Listed here are 11 crystals of three elements with their densities of states near the Fermi level. The values were calculated with PBE, using CP2K. The calculations start from structures relaxed beforehand with r2SCAN. The column of mean atomic mass is fixed by the formula of each crystal and is not a computed result.

```
crystal    structure  DOS within 0.2 eV of the Fermi level (states/eV per atom)  mean atomic mass (u)
NbSi2C3        I-4m2                                                      0.451                 30.85
TaNb4C5        P-6m2                                                      0.810                 61.26
TiWC2          P-4m2                                                      0.445                 63.93
Ta2Nb3C5        R-3m                                                      0.351                 70.07
Nb2SiAs     P6_3/mmc                                                      0.416                 72.20
WMoN2           Imm2                                                      0.523                 76.95
Pd6Si2Ge         P-6                                                      0.214                 85.26
ZrTa4C5         C2/m                                                      0.281                 87.51
Zn3Ag3Sn2       Pmm2                                                      0.288                 94.65
HfRhGe         P-62m                                                      0.645                118.01
NbW2Mo2           Cm                                                      0.458                130.50
```

Of the crystals listed, TaNb4C5 has the highest density of states near the Fermi level, at 0.810 states/eV per atom, and Pd6Si2Ge the lowest, at 0.214 states/eV per atom. Sorting the crystals by mean atomic mass leaves the density of states near the Fermi level without any clear pattern.